# The substitution energy and change in volume per atom of lead-doped crystals

Listed here are 15 lead-doped crystals with their substitution energy and change in volume per atom, all calculated with PBEsol using VASP.

| crystal | crystal structure | defect | substitution energy (eV) | change in volume (%) |
|---|---|---|---|---|
| K2NaGaAs2 | C2/c | Pb-doped, cell of 24 atoms | 1.199 | 3.788 |
| SrAl2InAs | P3m1 | Pb-doped, cell of 30 atoms | 0.922 | 1.749 |
| Al | P6_3/mmc | Pb-doped, +2% biaxial strain in the (0001) plane, cell of 36 atoms | 1.312 | 2.122 |
| BiVO4 | I4_1/a | Pb-doped, cell of 24 atoms | 1.365 | -0.030 |
| NiBi | NiAs type | Pb-doped, cell of 32 atoms | 0.196 | -0.130 |
| Ga2SbP | P3m1 | Pb-doped, cell of 36 atoms | 1.175 | 2.300 |
| TaNb3P4 | C2 | Pb-doped, cell of 32 atoms | 4.713 | 2.410 |
| V3Al | Pm-3n | Pb-doped, cell of 32 atoms | 1.185 | 1.804 |
| GaInN2 | I-42d | Pb-doped, cell of 32 atoms | 3.338 | 3.453 |
| Al7Cu | P2/m | Pb-doped, cell of 32 atoms | 1.429 | 3.148 |
| AlIn2N3 | P3m1 | Pb-doped, cell of 36 atoms | 3.818 | 2.963 |
| Al3InC3 | P-6m2 | Pb-doped, cell of 28 atoms | 0.589 | 0.407 |
| Zr2HfN3 | P-3m1 | Pb-doped, cell of 24 atoms | 6.960 | 3.514 |
| In | bcc | Pb-doped, cell of 32 atoms | 0.105 | 0.713 |
| InN | rock salt | Pb-doped, cell of 32 atoms | 1.701 | 1.797 |

The changes in volume per atom and substitution energies broadly rise together: crystals with a larger change in volume per atom mostly show a higher substitution energy. Pb-doped K2NaGaAs2 is an exception: its change in volume per atom is larger than that of Pb-doped TaNb3P4 (3.788 % against 2.410 %), yet its substitution energy is lower (1.199 eV against 4.713 eV). Of the crystals listed, Pb-doped K2NaGaAs2 has the largest change in volume per atom (3.788 %) and Pb-doped NiBi the smallest change in volume per atom (-0.130 %). Defect energies refer to neutral defects, with atoms exchanged with the pure elements.